### Results for crystals of space group Fm-3m: formation energy and median optical transition energy

For 10 crystals of space group Fm-3m, I calculated the formation energy and median optical transition energy with PBEsol as implemented in VASP. The results are collected in the following table.

| crystal | formation energy (eV/atom) | median optical transition energy (eV) |
|---|---|---|
| TiSnCl6 | −1.299 | 3.301 |
| TaInSn2O6 | −1.792 | 5.011 |
| Ba2TaAsO6 | −2.605 | 6.157 |
| TiSnBr6 | −1.046 | 2.599 |
| ScTaSn2O6 | −2.336 | 5.035 |
| Ba2HfTiO6 | −3.352 | 7.328 |
| TaAlSn2O6 | −2.233 | 5.192 |
| LaTaSn2O6 | −2.127 | 4.305 |
| Sr2TaAlO6 | −3.202 | 8.670 |
| TiSnF6 | −2.991 | 5.780 |

Looking at the formation energies and median optical transition energies together, a higher formation energy is mostly accompanied by a lower median optical transition energy. For TaInSn2O6 and LaTaSn2O6, the trend is reversed: TaInSn2O6 has the higher formation energy of the two (−1.792 eV/atom and −2.127 eV/atom), but the median optical transition energy of TaInSn2O6 (5.011 eV) is higher than that of LaTaSn2O6 (4.305 eV).